**Crystals with the zinc-blende structure: minimum direct gaps**

This table gives calculated values of the minimum direct gaps for 10 crystals with the zinc-blende structure, obtained with HSE06 in VASP. The crystal structures were relaxed beforehand with PBEsol. The mean atomic masses are determined by the formulas, not by the calculations.

```
crystal	minimum direct gap (eV)	mean atomic mass (u)
PbTe	1.6	167.40
BSb	3.6	66.28
CdO	1.0	64.20
MgSe	3.6	51.64
CuCl	2.4	49.50
GaN	3.1	41.87
AlP	4.2	28.98
BP	4.4	20.89
AlN	5.5	20.49
BN	10.6	12.41
```

Crystals with a larger minimum direct gap tend to have a lower mean atomic mass. BSb and CuCl run against this tendency. Although the minimum direct gap of BSb is larger, 3.6 eV as against 2.4 eV, its mean atomic mass (66.28 u) is higher than that of CuCl (49.50 u). No crystal in the table exceeds the minimum direct gap of BN, which is 10.6 eV, and none falls below that of CdO, which is 1.0 eV.